### Calculated transverse speed of sound, longitudinal speed of sound and Young's modulus across crystals of space group Pm-3m

Using MACE with MACE-MPA-0, we calculated the transverse speed of sound, longitudinal speed of sound and Young's modulus of 9 crystals of space group Pm-3m, and the results are collected in the table.

| crystal | transverse speed of sound (km/s) | longitudinal speed of sound (km/s) | Young's modulus (GPa) |
|---|---|---|---|
| Na4Cl3F | 2.7 | 4.56 | 37.71 |
| MgSn3Se4 | 1.9 | 3.66 | 52.03 |
| ZnPb3Se4 | 1.7 | 3.17 | 56.08 |
| Ca3CO | 3.7 | 5.94 | 81.54 |
| Y4BiSb3 | 2.3 | 4.02 | 85.27 |
| MgNi3C | 3.3 | 6.38 | 181.85 |
| VMn2Al | 3.9 | 6.84 | 245.62 |
| ZrTi3N4 | 4.8 | 8.56 | 339.60 |
| TiTa3C4 | 4.3 | 7.29 | 551.69 |

Values of longitudinal speed of sound range from 3.17 km/s for ZnPb3Se4 up to 8.56 km/s for ZrTi3N4. Crystals with a higher transverse speed of sound mostly have a higher longitudinal speed of sound as well, though not without exceptions. Ca3CO and MgNi3C run against this tendency: Ca3CO has the higher transverse speed of sound of the two (3.7 km/s against 3.3 km/s), yet its longitudinal speed of sound is lower (5.94 km/s against 6.38 km/s).